## Defect formation energy, outward shift of the neighbours and maximum shift of a host atom for point defects in crystals that contain sulfur

GPAW 26.7.0 calculations with PBE+D3(BJ) give the defect formation energy, outward shift of the neighbours and maximum shift of a host atom listed here for 10 point defects in crystals that contain sulfur.

\begin{tabular}{lrrrrr}
\hline
crystal & crystal structure & defect & defect formation energy (eV) & mean outward shift of neighbours (Å) & max. shift of a host atom (Å) \\
\hline
TaMoSe2S2 & P-6m2 & Ta-on-Mo antisite, cell of 24 atoms & -0.186 & 0.0 & 0.031 \\
Hf2Se3S & P3m1 & Se-on-S antisite, −2\% biaxial strain in the (0001) plane, cell of 24 atoms & 0.596 & 0.0 & 0.034 \\
MoSeS & P3m1 & Se vacancy (site 3 of 4), cell of 35 atoms & 2.833 & 0.0 & 0.037 \\
Mo2SeS3 & P3m1 & Mo vacancy (next to 6 S), cell of 23 atoms & 6.875 & 0.0 & 0.038 \\
HfS2 & P6\_3mc & S vacancy (site 1 of 2), cell of 23 atoms & 1.756 & 0.1 & 0.061 \\
Ga4Te2SeS & P3m1 & Se-on-Te antisite (site 3 of 4), cell of 48 atoms & -0.637 & -0.1 & 0.102 \\
NbMoSe2S2 & P3m1 & Se vacancy (next to 3 Nb), cell of 23 atoms & 2.305 & 0.1 & 0.316 \\
Ga4TeSeS2 & P3m1 & Te-on-Ga antisite (site 4 of 4), cell of 32 atoms & 3.077 & 0.3 & 0.359 \\
BiSI & Pnma & I-on-Bi antisite, cell of 24 atoms & 2.546 & 0.2 & 0.461 \\
Ga2SeS & P-3m1 & Ga vacancy (next to 1 Ga and 3 Se), cell of 31 atoms & 2.917 & 0.2 & 1.288 \\
\hline
\end{tabular}

Where the outward shift of the neighbours is larger, the maximum shift of a host atom is usually larger too. The trend fails for the Ta-on-Mo antisite in TaMoSe2S2 against the Se-on-Te antisite in Ga4Te2SeS. Outward shift of the neighbours: 0.0 Å and -0.1 Å. Maximum shift of a host atom: 0.031 Å and 0.102 Å. So the Ta-on-Mo antisite in TaMoSe2S2 has the larger outward shift of the neighbours, yet its maximum shift of a host atom is smaller.

The Ga vacancy in Ga2SeS has the largest maximum shift of a host atom in the table, 1.288 Å, and the Ta-on-Mo antisite in TaMoSe2S2 the smallest, 0.031 Å. Averaged over the 3 crystals that contain gallium, the maximum shift of a host atom is 0.583 Å. The remaining crystals average 0.140 Å.

The defects are neutral. Their energies refer to atoms exchanged with the pure elements.